Computed lattice parameter a and density of crystals of space group P4/nmm that contain gold

This table covers 6 crystals of space group P4/nmm that contain gold. The lattice parameter a and density shown for each were calculated with SevenNet-l3i5, with SevenNet 0.13.0 as the code.

| crystal | a (Å) | density (g/cm³) |
|---|---|---|
| ZrAuSiAs | 3.8452 | 9.0 |
| SrAu2As2 | 4.5768 | 9.2 |
| PrAl2Au2 | 4.4936 | 9.4 |
| AuPbOF | 3.8083 | 11.2 |
| TiAu | 3.3402 | 11.8 |
| AuPd | 2.8788 | 15.1 |

Crystals with a higher density tend to have a smaller lattice parameter a, though not in every case. One exception is SrAu2As2 compared with ZrAuSiAs: SrAu2As2 has the higher density of the two (9.2 g/cm³ against 9.0 g/cm³), yet its lattice parameter a is larger (4.5768 Å against 3.8452 Å).